Unnamed-code calculations with PBEsol gave the shear modulus, longitudinal speed of sound, effective electron mass and refractive index of the 11 crystals that contain fluorine tabulated below. Whether each of these crystals can be made is not settled by such calculations, and some are known only on paper.

```
crystal            structure  shear modulus (GPa)  longitudinal speed of sound (km/s)  electron mass (mₑ)  long-wavelength refractive index
Cs2PtClF5               I4mm                 7.09                                 2.2               1.789                              1.58
Cs2PtCl5F               I4mm                 6.52                                 2.2               0.982                              1.75
Ba2Cl3F               Pmc2_1                10.74                                 3.4               0.810                              1.81
AgBF4                   Cmcm                 6.65                                 3.2               0.627                              1.49
RbKAlAgF6              F-43m                14.98                                 4.3               0.533                              1.52
SrZnF4                Cmc2_1                26.66                                 4.8               0.525                              1.56
SrCd2F6                P-3m1                29.61                                 4.9               0.500                              1.64
Ba2SrF6                P-3m1                27.21                                 4.6               0.489                              1.54
MgZnF4                I4_1md                42.39                                 6.3               0.489                              1.52
Cs2LiGaH5F                Cm                10.71                                 2.8               0.443                              1.85
CsZnF3      cubic perovskite                35.64                                 4.7               0.394                              1.69
```

The effective electron mass ranges from 0.394 mₑ for CsZnF3 to 1.789 mₑ for Cs2PtClF5. As a rule, the effective electron mass is smaller where the shear modulus is higher. SrZnF4 is an exception: its shear modulus is higher than that of Cs2LiGaH5F (26.66 GPa against 10.71 GPa), yet its effective electron mass is larger (0.525 mₑ against 0.443 mₑ). Of the crystals, 3 contain chlorine. Their mean effective electron mass is 1.194 mₑ, against 0.500 mₑ for the rest.